Screening of crystals of space group P1: effective electron mass and lattice parameter b

Listed below are the effective electron mass and lattice parameter b of 9 crystals of space group P1, as obtained from calculations at the PBE+D3(BJ) level with VASP.

| crystal | electron mass (mₑ) | b (Å) |
|---|---|---|
| Li4H4SeSO10 | 1.2 | 5.5039 |
| YTaBr5Cl3 | 1.9 | 6.4891 |
| Sb3As5O12 | 1.0 | 5.5050 |
| Se5S4 | 0.2 | 6.3754 |
| Mg2Zn2Br3Cl5 | 0.4 | 7.2937 |
| SiGe2SnO8 | 0.6 | 5.2166 |
| In4SeS3 | 0.3 | 5.9297 |
| Be4I5Br3 | 0.9 | 6.8860 |
| Ga3InSe4 | 0.2 | 6.1707 |

The data do not indicate a systematic dependence of the lattice parameter b on the effective electron mass. Averaged over the 4 crystals that contain selenium, the effective electron mass is 0.5 mₑ. The remaining crystals average 1.0 mₑ.